A table of densities for crystals of space group P4/mmm

This table gathers calculated values of densities for 6 crystals of space group P4/mmm. The calculations used r2SCAN and were run in VASP. The mean atomic mass comes from the formula alone and needs no calculation.

```
crystal   density (g/cm³)  mean atomic mass (u)
La2In8Rh            7.763                 118.1
CuPt               15.894                 129.3
Li6MgZn             1.520                  16.4
InAg6Si             9.361                  98.8
CdZnS2              5.428                  60.5
MgRu                6.827                  62.7
```

The mean atomic mass and the density broadly rise together: where the mean atomic mass is higher, the density is mostly higher. An exception appears for La2In8Rh and InAg6Si, where La2In8Rh has the higher mean atomic mass (118.1 u against 98.8 u) but a lower density (7.763 g/cm³ against 9.361 g/cm³). Comparing La2In8Rh and InAg6Si, the heavier atoms of La2In8Rh are more than offset by the room they occupy: the volume per atom is 25.266 Å³ against 17.521 Å³. This is why La2In8Rh is less dense. In this set, the density spans 1.520 g/cm³ (Li6MgZn) to 15.894 g/cm³ (CuPt).